**Crystals of three elements: minimum direct gaps**

For 12 crystals of three elements, the minimum direct gaps given here were calculated with PW91, using Quantum ESPRESSO 7.5. All structures used here were previously relaxed with PBE. The mean atomic mass in the table is not a result of the calculations but follows directly from the chemical formula.

| crystal | structure | minimum direct gap (eV) | mean atomic mass (u) |
|---|---|---|---|
| BiSI | Pnma | 1.888 | 123 |
| La2I3Br3 | P-6 | 2.616 | 112 |
| La4Te3N2 | Pnnm | 0.686 | 107 |
| Sc2I3Br3 | P-6 | 1.346 | 89 |
| K6HgTe4 | P6_3mc | 1.321 | 86 |
| CsKBr2 | R-3m | 4.262 | 83 |
| Cs2CdCl4 | I4/mmm | 3.440 | 74 |
| ZrHf3O8 | Amm2 | 4.529 | 63 |
| La3NbO7 | Cmcm | 3.109 | 57 |
| SrMgCl4 | Cmc2_1 | 4.950 | 42 |
| SrMgF4 | Cmc2_1 | 6.835 | 31 |
| KScO2 | R-3m | 4.150 | 29 |

Taken as a whole, the data suggest that a higher mean atomic mass is usually accompanied by a smaller minimum direct gap. An exception is La2I3Br3 compared with K6HgTe4: its mean atomic mass is higher, 112 u against 86 u, yet its minimum direct gap, 2.616 eV, is larger than the 1.321 eV of K6HgTe4. Of all entries, the minimum direct gap is largest for SrMgF4 and smallest for La4Te3N2, the values being 6.835 eV and 0.686 eV respectively.